The table below lists the minimum direct gap, effective hole mass and formation energy of 16 crystals of space group P3m1, calculated with PBE in GPAW.

\begin{tabular}{lrrr}
\hline
crystal & minimum direct gap (eV) & hole mass (mₑ) & formation energy (eV/atom) \\
\hline
ZrHfSnO6 & 3.1 & 1.0 & -2.71 \\
YAl3B2N6 & 2.6 & 0.8 & -0.80 \\
Mg2Pb2TeSe3 & 1.8 & 1.0 & -0.73 \\
ZnPb2S3 & 1.6 & 0.7 & -0.48 \\
MgZn2Se3 & 1.4 & 0.4 & -0.88 \\
Zn3Pb5SeS7 & 1.2 & 1.7 & -0.50 \\
KLiS2 & 1.2 & 1.0 & -0.85 \\
Zn5CdSe3S3 & 1.1 & 0.3 & -0.72 \\
MgZnCdSe3 & 1.0 & 0.3 & -0.85 \\
AlGaBP3 & 1.0 & 0.3 & -0.24 \\
GaBP2 & 0.9 & 0.3 & -0.12 \\
Zn6Hg2SeS7 & 0.8 & 0.5 & -0.62 \\
Mg3Zn3Cd2O8 & 0.7 & 0.7 & -1.73 \\
Al4Sb2AsP & 0.3 & 0.3 & -0.30 \\
MgHgSe2 & 0.3 & 0.1 & -0.74 \\
Zn2Cd3HgTe6 & 0.3 & 0.1 & -0.40 \\
\hline
\end{tabular}

The 3 crystals that contain mercury have a mean minimum direct gap of 0.5 eV, while the remaining ones average 1.4 eV. Crystals with a larger minimum direct gap tend to have a larger effective hole mass as well, though the trend is not strict. Among the crystals that break the pattern are Zn5CdSe3S3 and Mg3Zn3Cd2O8, where a larger minimum direct gap for Zn5CdSe3S3 (1.1 eV against 0.7 eV) goes with a smaller effective hole mass (0.3 mₑ against 0.7 mₑ).